Below you will find 13 crystals of space group Cmm2. Their formation energy, mean nearest-neighbour distance and density were computed with MACE-MPA-0+D3(BJ) in MACE 0.3.16. The mean atomic mass does not come out of the calculations but follows from the chemical formula.

```
crystal      mean atomic mass (u)  formation energy (eV/atom)  mean nearest-neighbour distance (Å)  density (g/cm³)
Si2GeSnO8                   31.29                      −2.328                                1.819             5.55
ZrHfSi2O8                   37.82                      −3.135                                1.840             6.21
SiGe2SnO8                   35.00                      −2.091                                1.857             5.94
SiGeSn2O8                   38.84                      −2.095                                1.878             6.18
Li2TeO3                     31.58                      −1.749                                1.925             3.87
YAlGa2N4                    38.92                      −0.971                                1.958             5.15
ZrHfTi2O8                   41.12                      −3.400                                1.983             5.87
VCu3Se2S2                   57.96                      −0.508                                2.274             4.88
ZnCd3Se2S2                  78.08                      −0.656                                2.458             5.11
Al2Ga2SbAs3                 67.49                      −0.285                                2.484             4.64
MgCd3Se2S2                  72.95                      −0.807                                2.520             4.60
ZnCd3Te2Se2                101.97                      −0.462                                2.603             5.62
Sr2Ca2As2O                  60.18                      −1.757                                2.627             4.04
```

Among these crystals, Sr2Ca2As2O has the largest mean nearest-neighbour distance (2.627 Å) and Si2GeSnO8 the smallest (1.819 Å). If you compare pairs of crystals, the one with the higher mean atomic mass mostly also has the larger mean nearest-neighbour distance. Compare ZnCd3Se2S2 with Sr2Ca2As2O: ZnCd3Se2S2 has a higher mean atomic mass (78.08 u versus 60.18 u), and still its mean nearest-neighbour distance of 2.458 Å is smaller than the 2.627 Å of Sr2Ca2As2O.